Listed here are 11 point defects in crystals that contain carbon with their density of states near the Fermi level, distance to the site's neighbours and change in volume per atom, all calculated at the PBEsol level using Quantum ESPRESSO 7.5.

| crystal | crystal structure | defect | DOS within 0.4 eV of the Fermi level (states/eV per atom) | mean distance to neighbours (Å) | change in volume (%) |
|---|---|---|---|---|---|
| TaMoCN | P-6m2 | Cl-doped, cell of 32 atoms | 0.4 | 2.646 | 4.882 |
| Hf2Ta3C5 | R-3m | 20% O | 0.3 | 2.316 | −0.248 |
| Nb2AsC | P6_3/mmc | 12.5% B | 0.3 | 2.255 | 0.475 |
| Zr4Nb2C3N3 | P-3m1 | 16.7% P | 0.3 | 2.620 | 3.297 |
| Hf5NbC2N4 | P-3m1 | 20% Zr | 0.3 | 2.297 | 0.628 |
| TaC | I4/mmm | P-doped, −1.6% biaxial strain in the (001) plane, cell of 32 atoms | 0.3 | 2.367 | 1.269 |
| Ti3GeC2 | P6_3/mmc | 8.33% B | 0.3 | 2.173 | 0.705 |
| HfTaC2 | R-3m | 14.3% W | 0.3 | 2.215 | −0.582 |
| Nb2W3C2N3 | P3m1 | P-doped, cell of 40 atoms | 0.3 | 2.328 | 1.987 |
| Si3Ge2C | P3m1 | 16.7% Ga, +2.25% biaxial strain in the (0001) plane | 0.2 | 2.283 | 1.795 |
| Hf6C5N | C2/m | 16.7% Zr | 0.2 | 2.313 | 0.635 |

Crystals with a larger change in volume per atom tend to have a larger distance to the site's neighbours as well. Compare Ti3GeC2 with 8.33% B and Hf2Ta3C5 with 20% O: 0.705 % against −0.248 % for the change in volume per atom, but 2.173 Å against 2.316 Å for the distance to the site's neighbours, so the distance to the site's neighbours of Ti3GeC2 with 8.33% B is smaller despite its larger change in volume per atom. Si3Ge2C with 16.7% Ga and Hf6C5N with 16.7% Zr go against the tendency too. Although the change in volume per atom of Si3Ge2C with 16.7% Ga (1.795 %) is larger than that of Hf6C5N with 16.7% Zr (0.635 %), the distance to the site's neighbours of Si3Ge2C with 16.7% Ga (2.283 Å) is smaller than that of Hf6C5N with 16.7% Zr (2.313 Å). At the top end, Cl-doped TaMoCN reaches a change in volume per atom of 4.882 %, and at the bottom end HfTaC2 with 14.3% W has −0.582 %. Averaged over the 4 crystals that contain hafnium, the change in volume per atom is 0.108 %. For the others it is 2.059 %.